**Single layers: mean nearest-neighbour distance and energy above the bulk**

For 12 single layers, mean nearest-neighbour distance and energy above the bulk were computed with PBE+D3(BJ), using GPAW 26.7.0, and are collected below.

```
crystal       mean nearest-neighbour distance (Å)  energy above the bulk (J/m²)
ZrAsBr                                       2.69                         0.403
CuBrCl                                       2.33                         0.282
Ta3Br8                                       2.63                         0.321
Ta2PdSe3S3                                   2.46                         0.527
HfSn2SeS5                                    2.58                         0.334
LiSbSe2                                      2.67                         0.576
In2Sb2Te3Se3                                 2.82                         0.418
Ta2BiPS4O4                                   2.07                         0.349
W3MoSe2S6                                    2.43                         0.555
Mo2TeSe3                                     2.56                         0.568
ZrTiS6                                       2.30                         0.427
Hf2Se3S                                      2.61                         0.411
```

Knowing the energy above the bulk of a crystal here says little about its mean nearest-neighbour distance. The highest energy above the bulk in the table belongs to LiSbSe2 (0.576 J/m²), the lowest energy above the bulk to CuBrCl (0.282 J/m²).